### Formation energy, band gap, minimum optical phonon frequency and volume per atom of crystals of space group R3m

For this exercise I calculated the formation energy, band gap, minimum optical phonon frequency and volume per atom of 11 crystals of space group R3m with rVV10, running the unnamed code, and collected the results in the table below.

```
crystal    formation energy (eV/atom)  band gap (eV)  min. optical phonon at Γ (cm⁻¹)  volume per atom (Å³)
WO2                             −2.02          0.953                            464.5                 11.70
WS2                             −0.90          0.966                            280.4                 18.57
Sc2GeTe4                        −0.84          0.000                             27.5                 30.25
SnBiSbS4                        −0.47          0.444                             28.4                 25.89
WSe2                            −0.46          0.948                            164.0                 21.38
CdSnTeSe                        −0.37          0.000                             46.1                 28.81
Ga2TeSe2                        −0.29          0.000                            −70.8                 24.79
GeSnTeSe                        −0.29          0.480                             57.9                 29.27
SnBiSbTe4                       −0.21          0.233                             30.2                 34.77
In2GeTe4                        −0.20          0.000                             25.4                 31.58
WTe2                             0.03          0.852                            116.2                 26.76
```

No crystal in the table has a minimum optical phonon frequency above that of WO2 (464.5 cm⁻¹) or below that of Ga2TeSe2 (−70.8 cm⁻¹). A higher minimum optical phonon frequency tends to come with a larger band gap here, although the pattern is not strict. Among the exceptions I count CdSnTeSe and SnBiSbS4. Here the crystal with the higher minimum optical phonon frequency, CdSnTeSe (46.1 cm⁻¹ against 28.4 cm⁻¹), has the smaller band gap (0.000 eV against 0.444 eV). Among the 4 crystals that contain tungsten, the minimum optical phonon frequency averages 256.3 cm⁻¹. The remaining crystals average 20.7 cm⁻¹. I find a steady decrease in the minimum optical phonon frequency along WO2 464.5 cm⁻¹, WS2 280.4 cm⁻¹, WSe2 164.0 cm⁻¹, WTe2 116.2 cm⁻¹, a series in which just one element moves down a group.

Imaginary phonon frequencies appear in the table as negative values. Whenever one turns up, we can conclude that the structure is not stable in this form. Keep in mind that these calculations say nothing about whether each crystal can actually be made. Some are known only on paper.